This table holds 6 crystals of space group I4/mmm. Each row gives the effective electron mass, effective hole mass and band gap, calculated with r2SCAN in the unnamed code.

| crystal | electron mass (mₑ) | hole mass (mₑ) | band gap (eV) |
|---|---|---|---|
| Hf2Pb3O7 | 0.419 | 0.57 | 2.48 |
| In2Pb3O6 | 0.488 | 1.38 | 1.63 |
| CaS2 | 0.588 | 0.78 | 1.49 |
| Ag5BrCl4 | 0.270 | 0.56 | 1.15 |
| Cu5BrCl4 | 0.265 | 0.86 | 0.80 |
| Pb3SeS2 | 0.167 | 0.15 | 0.64 |

The band gap ranges from 0.64 eV for Pb3SeS2 to 2.48 eV for Hf2Pb3O7. As a rule, a larger band gap comes with a larger effective electron mass. The rule is a tendency, not a law. An exception is Hf2Pb3O7 against CaS2. Its band gap is larger (2.48 eV against 1.49 eV), yet its effective electron mass is smaller (0.419 mₑ against 0.588 mₑ).